# Calculated maximum zone-centre phonon frequency without LO shift and volume per atom of crystals with the half-Heusler structure that contain antimony

For 10 crystals with the half-Heusler structure that contain antimony, the maximum zone-centre phonon frequency without LO shift and volume per atom were determined by calculation. The method was PET-OMat-S and the code was UPET.

<table>
<tr><th>crystal</th><th>max. phonon at Γ, no LO shift (cm⁻¹)</th><th>volume per atom (Å³)</th></tr>
<tr><td>SrCuSb</td><td>149.2</td><td>26.21</td></tr>
<tr><td>HoPtSb</td><td>142.9</td><td>23.89</td></tr>
<tr><td>LuPtSb</td><td>139.7</td><td>23.20</td></tr>
<tr><td>LuPdSb</td><td>148.8</td><td>23.09</td></tr>
<tr><td>MnAuSb</td><td>130.7</td><td>22.53</td></tr>
<tr><td>LuNiSb</td><td>187.1</td><td>20.40</td></tr>
<tr><td>MnCuSb</td><td>187.6</td><td>18.97</td></tr>
<tr><td>TiNiSb</td><td>223.2</td><td>17.52</td></tr>
<tr><td>ZnNiSb</td><td>194.7</td><td>17.50</td></tr>
<tr><td>FeNiSb</td><td>221.4</td><td>16.84</td></tr>
</table>

On the whole, the data show an inverse tendency, with a lower maximum zone-centre phonon frequency without LO shift mostly found alongside a larger volume per atom. SrCuSb and MnAuSb run counter to this tendency. The volume per atom of SrCuSb (26.21 Å³) exceeds that of MnAuSb (22.53 Å³), whereas the maximum zone-centre phonon frequency without LO shift of SrCuSb (149.2 cm⁻¹) is higher than that of MnAuSb (130.7 cm⁻¹). Values of the volume per atom range from 16.84 Å³ for FeNiSb to 26.21 Å³ for SrCuSb. A mean volume per atom of 18.06 Å³ is obtained for the 4 crystals that contain nickel, as opposed to 22.98 Å³ for the rest of the set. The volume per atom grows consistently through LuNiSb 20.40 Å³, LuPdSb 23.09 Å³, LuPtSb 23.20 Å³, a sequence in which only one element changes, down a single group.